Calculations with PET-OMat-S, carried out in UPET, provided the surface energy and mean nearest-neighbour distance of the 16 films that contain bromine given in the table.

<table>
<tr><th>crystal</th><th>crystal structure</th><th>film</th><th>surface energy (J/m²)</th><th>mean nearest-neighbour distance (Å)</th></tr>
<tr><td>Co2PBr(11-20)</td><td>P-6m2</td><td>9.8 Å</td><td>0.6</td><td>2.25</td></tr>
<tr><td>SrBrF(100)</td><td>P4/nmm</td><td>10.4 Å</td><td>0.4</td><td>2.70</td></tr>
<tr><td>Li4BrCl3(11-20)</td><td>R-3m</td><td>9.3 Å</td><td>0.3</td><td>2.47</td></tr>
<tr><td>Cs3BrCl2(10-10)</td><td>P-3m1</td><td>8.6 Å</td><td>0.2</td><td>3.29</td></tr>
<tr><td>MoSBr(001)</td><td>F-43m</td><td>15.1 Å</td><td>0.2</td><td>2.47</td></tr>
<tr><td>WSBr(001)</td><td>F-43m</td><td>15.1 Å</td><td>0.2</td><td>2.50</td></tr>
<tr><td>Na3I2Br(11-20)</td><td>P-6m2</td><td>8.6 Å</td><td>0.1</td><td>3.00</td></tr>
<tr><td>NaAg4Br5(100)</td><td>C2/m</td><td>12.0 Å</td><td>0.1</td><td>2.74</td></tr>
<tr><td>LiBr(001)</td><td>rock salt</td><td>8.3 Å</td><td>0.1</td><td>2.68</td></tr>
<tr><td>SrBr2(100)</td><td>Pnma</td><td>17.3 Å</td><td>0.1</td><td>3.11</td></tr>
<tr><td>Rb2CuBr2Cl2(001)</td><td>Cmce</td><td>3.6 Å</td><td>0.1</td><td>2.61</td></tr>
<tr><td>ZnHgBiBr(11-20)</td><td>P3m1</td><td>7.0 Å</td><td>0.1</td><td>2.70</td></tr>
<tr><td>CsAuBr3(100)</td><td>I4/mmm</td><td>7.9 Å</td><td>0.1</td><td>2.75</td></tr>
<tr><td>CuAgBr2(11-20)</td><td>P3m1</td><td>6.3 Å</td><td>0.0</td><td>2.47</td></tr>
<tr><td>Cu3Ag2BrCl4(11-20)</td><td>R3m</td><td>5.9 Å</td><td>0.0</td><td>2.32</td></tr>
<tr><td>Ag2IBr(100)</td><td>P4/nmm</td><td>8.6 Å</td><td>−0.1</td><td>2.69</td></tr>
</table>

Within this set, the mean nearest-neighbour distances and surface energies show no evident correlation. The mean nearest-neighbour distance of SrBrF(100) is 2.70 Å, close to the 2.74 Å of NaAg4Br5(100), whereas the surface energy is 0.4 J/m² for SrBrF(100) and 0.1 J/m² for NaAg4Br5(100). The mean nearest-neighbour distance is largest for Cs3BrCl2(10-10) (3.29 Å) and smallest for Co2PBr(11-20) (2.25 Å).